### The formation energy and minimum direct gap of crystals of space group P4/mmm compared

The formation energy and minimum direct gap of 7 crystals of space group P4/mmm were calculated with PBE in VASP, and the results are collected in the following table.

| crystal | formation energy (eV/atom) | minimum direct gap (eV) |
|---|---|---|
| CsYZr2O6 | -3.030 | 2.891 |
| Sr3HfSn2O9 | -2.582 | 2.048 |
| CsTi2InO6 | -2.175 | 1.263 |
| NaLaSn2O6 | -2.074 | 1.888 |
| Hf2SeSCl4 | -1.423 | 0.940 |
| Cs2SnPbBr6 | -1.352 | 1.096 |
| Ca3BN3 | -1.089 | 0.591 |

The formation energy ranges from -3.030 eV/atom for CsYZr2O6 up to -1.089 eV/atom for Ca3BN3. If we order the crystals by formation energy, the minimum direct gap mostly decreases along the list, so a higher formation energy tends to come with a smaller minimum direct gap. NaLaSn2O6 and CsTi2InO6 go against this tendency. NaLaSn2O6 has the higher formation energy (-2.074 eV/atom against -2.175 eV/atom), yet its minimum direct gap is larger: 1.888 eV against 1.263 eV. Averaging the formation energy over the 4 crystals that contain oxygen gives -2.465 eV/atom, compared with -1.288 eV/atom for the rest.